**Computed formation energy and volume per atom across crystals that contain tungsten**

Calculated with PW91 in ABINIT, the formation energy and volume per atom of 7 crystals that contain tungsten are collected in the table below.

```
crystal           formation energy (eV/atom)  volume per atom (Å³)
WN (rock salt)                        0.2752                10.348
WN (WC type)                         −0.1286                10.370
WSiC2 (R3m)                           0.2608                11.762
WN (wurtzite)                        −0.1376                11.892
WN (zinc blende)                      0.1390                12.693
WP (WC type)                         −0.4008                14.727
TiWSi2 (P-6m2)                       −0.2489                15.070
```

- At the top of the formation energy range sits WN (rock salt) with 0.2752 eV/atom. At the bottom is WP with −0.4008 eV/atom.
- Volume per atom and formation energy tend to move in opposite directions here, with some exceptions.
- Against the tendency, WSiC2 shows a larger volume per atom than WN (WC type) (11.762 Å³ vs. 10.370 Å³), while its formation energy is higher (0.2608 eV/atom vs. −0.1286 eV/atom).

As a rule, PW91 slightly overestimates volumes, so densities come out slightly low.